Here are 10 hafnium vacancies with their maximum shift of a host atom, density of states near the Fermi level and outward shift of the neighbours. The values come from r2SCAN calculations run in the unnamed code.

| crystal | crystal structure | defect | max. shift of a host atom (Å) | DOS within 0.4 eV of the Fermi level (states/eV per atom) | mean outward shift of neighbours (Å) |
|---|---|---|---|---|---|
| Hf8C3N5 | C2/m | Hf vacancy (site 2 of 4), cell of 31 atoms | 0.16 | 0.250 | 0.125 |
| HfP | P6_3/mmc | Hf vacancy, cell of 31 atoms | 0.11 | 0.309 | -0.033 |
| Hf5NbC6 | P-3m1 | Hf vacancy (site 3 of 3), cell of 47 atoms | 0.10 | 0.195 | 0.084 |
| ZrHf3C4 | Pmmm | Hf vacancy (site 1 of 2), cell of 31 atoms | 0.12 | 0.241 | 0.114 |
| Hf3Ge2 | P4/mbm | Hf vacancy (6-fold site), cell of 29 atoms | 0.12 | 0.595 | -0.052 |
| Hf4Co7Ge6 | Im-3m | Hf vacancy, cell of 33 atoms | 0.16 | 0.422 | -0.065 |
| Hf2CO | R-3m | Hf vacancy, cell of 27 atoms | 0.19 | 0.235 | 0.126 |
| ZrHf3N4 | Pm-3m | Hf vacancy, cell of 31 atoms | 0.07 | 0.282 | 0.071 |
| HfTa2C3 | Immm | Hf vacancy, cell of 29 atoms | 0.12 | 0.224 | 0.043 |
| HfReSi | P-62m | Hf vacancy, cell of 26 atoms | 0.19 | 0.474 | -0.062 |

Within this table, knowing the maximum shift of a host atom doesn't help much in guessing the density of states near the Fermi level.